## Density and mean nearest-neighbour distance for a set of crystals that contain gallium

The table lists density and mean nearest-neighbour distance for 8 crystals that contain gallium, calculated with PBE+D3(BJ) in CP2K. Unlike the other columns, the mean atomic mass does not come from the calculations but from the formula.

| crystal | density (g/cm³) | mean nearest-neighbour distance (Å) | mean atomic mass (u) |
|---|---|---|---|
| AlGaIn2P4 (Cm) | 4.1 | 2.4113 | 56.28 |
| GaInAg2S4 (I-4) | 4.8 | 2.3811 | 66.07 |
| GaSb2As2P (Imm2) | 5.1 | 2.5608 | 82.34 |
| Ga13C2 (R-3m) | 5.2 | 2.1394 | 62.03 |
| AlGaIn2Sb4 (I-42m) | 5.3 | 2.7227 | 101.67 |
| GaIn2Sb3 (Imm2) | 5.5 | 2.7297 | 110.77 |
| GaAlN2 (R-3m) | 5.8 | 2.0567 | 31.18 |
| GaInN2 (P-4m2) | 6.4 | 2.0337 | 53.14 |

The largest mean nearest-neighbour distance in the table belongs to GaIn2Sb3 (2.7297 Å), the smallest to GaInN2 (2.0337 Å). The data show a tendency for mean atomic mass to increase with mean nearest-neighbour distance: entries with a larger mean nearest-neighbour distance mostly have a higher mean atomic mass. Compared with GaInAg2S4, AlGaIn2P4 has a larger mean nearest-neighbour distance (2.4113 Å against 2.3811 Å) but a lower mean atomic mass (56.28 u against 66.07 u), contrary to the tendency.